# Work function, density of states near the Fermi level and surface energy in a set of films with (100) faces

The table lists the work function, density of states near the Fermi level and surface energy of 8 films with (100) faces. All values were calculated with PBEsol in GPAW.

| crystal | crystal structure | film | work function (eV) | DOS within 0.2 eV of the Fermi level (states/eV per atom) | surface energy (J/m²) |
|---|---|---|---|---|---|
| NiAs2(100) | Pnnm | 7.0 Å | 4.9 | 0.5 | 1.5 |
| CaNi2P2(100) | I4/mmm | 5.8 Å | 3.9 | 0.5 | 1.4 |
| CuAuBi(100) | P4/nmm | 10.5 Å | 4.6 | 0.4 | 0.8 |
| Al3InAs4(100) | I4/mmm | 10.7 Å | 4.7 | 0.5 | 0.4 |
| NbPSe(100) | Immm | 6.9 Å | 4.8 | 0.6 | 1.4 |
| W6Mo(100) | C2/m | 9.0 Å | 4.3 | 0.7 | 3.8 |
| PtGe2(100) | Pnnm | 11.5 Å | 4.8 | 0.5 | 1.7 |
| WSiGe(100) | Ibam | 12.0 Å | 4.5 | 0.7 | 2.3 |

As a rule, a higher surface energy goes with a higher density of states near the Fermi level in this table. PtGe2(100) and NbPSe(100) go against this tendency. The surface energy of PtGe2(100) is higher, at 1.7 J/m² against 1.4 J/m². Yet its density of states near the Fermi level is lower, at 0.5 states/eV per atom against 0.6 states/eV per atom. No crystal in the table has a surface energy above that of W6Mo(100), which is 3.8 J/m². None has a surface energy below that of Al3InAs4(100), which is 0.4 J/m².